## Results for crystals of space group Cmcm: mean nearest-neighbour distance and formation energy

The following table summarises the mean nearest-neighbour distance and formation energy obtained so far for 17 crystals of space group Cmcm. Every value comes from a calculation with MACE-MPA-0, run in MACE.

```
crystal	mean nearest-neighbour distance (Å)	formation energy (eV/atom)
Y3ReO8	2.0488	-2.984
TaNbO5	1.9218	-2.761
GdScCuO4	2.0552	-2.717
CsYHgSe3	2.8748	-1.251
TaNb2N3	2.2060	-1.100
CsLuCdTe3	3.0461	-1.084
ThAlPt2	2.7224	-1.062
SrCuBiS3	2.5626	-0.900
BaSn	3.3218	-0.711
CaSn	3.1143	-0.664
Li9Sb2As	2.6189	-0.644
AgPbI3	3.1419	-0.547
ZrAl	2.7436	-0.474
Co2NiSi6	2.3221	-0.467
BaSi	2.9519	-0.426
Cu3Ag3Pt	2.6671	-0.022
CoRuH3	1.6713	0.154
```

The largest mean nearest-neighbour distance in the table belongs to BaSn (3.3218 Å), and the smallest to CoRuH3 (1.6713 Å). As far as this table shows, the formation energy and the mean nearest-neighbour distance vary independently of each other.